### Calculated maximum atomic spin moment and outward shift of the neighbours for point defects in crystals that contain boron

For 6 point defects in crystals that contain boron, the maximum atomic spin moment and outward shift of the neighbours were calculated with PBE using the unnamed code, and the results are collected below.

\begin{tabular}{lrrrr}
\hline
crystal & crystal structure & defect & max. spin moment of an atom (μB) & mean outward shift of neighbours (Å) \\
\hline
RbBe2BO3F2 & R32 & F vacancy, cell of 35 atoms & 0.048 & 0.08 \\
BAs & zinc blende & As vacancy, cell of 53 atoms & 0.091 & 0.13 \\
GaB5As6 & Cm & As vacancy (site 4 of 6), cell of 35 atoms & 0.227 & 0.27 \\
FeCoB2 & Pmn2\_1 & Co vacancy, cell of 31 atoms & 1.323 & -0.02 \\
FeB & Pnma & Fe vacancy, cell of 31 atoms & 1.502 & -0.04 \\
TiFeB2 & Pmn2\_1 & Fe-on-Ti antisite, cell of 32 atoms & 1.839 & -0.04 \\
\hline
\end{tabular}

The outward shift of the neighbours mostly falls as the maximum atomic spin moment rises. The As vacancy in GaB5As6 does not fit this tendency. Its maximum atomic spin moment is larger than that of the F vacancy in RbBe2BO3F2 (0.227 μB against 0.048 μB), yet its outward shift of the neighbours is larger (0.27 Å against 0.08 Å). On average, the outward shift of the neighbours comes to -0.03 Å for the 3 crystals that contain iron and to 0.16 Å for the remaining ones.